The following table gives the minimum direct gaps of 7 crystals of space group Pna2_1 that contain nitrogen. The values are results of r2SCAN calculations carried out in GPAW 26.7.0. Unlike the other quantities, the mean atomic mass requires no calculation beyond the formula.

<table>
<tr><th>crystal</th><th>mean atomic mass (u)</th><th>minimum direct gap (eV)</th></tr>
<tr><td>BeSiN2</td><td>16.28</td><td>6.0</td></tr>
<tr><td>MgSiN2</td><td>20.10</td><td>5.3</td></tr>
<tr><td>ZnSiN2</td><td>30.37</td><td>4.2</td></tr>
<tr><td>MnSiN2</td><td>27.76</td><td>2.7</td></tr>
<tr><td>ZnGeN2</td><td>41.51</td><td>2.3</td></tr>
<tr><td>InAlN2</td><td>42.45</td><td>2.1</td></tr>
<tr><td>ZnSnN2</td><td>53.03</td><td>0.6</td></tr>
</table>

BeSiN2 shows the largest minimum direct gap in the table (6.0 eV), ZnSnN2 the smallest (0.6 eV). On the whole, the mean atomic mass is lower where the minimum direct gap is larger. An exception is ZnSiN2: its minimum direct gap is larger than that of MnSiN2 (4.2 eV against 2.7 eV), yet its mean atomic mass is higher (30.37 u against 27.76 u). Down the group the minimum direct gap falls at each step: ZnSiN2 4.2 eV, ZnGeN2 2.3 eV, ZnSnN2 0.6 eV.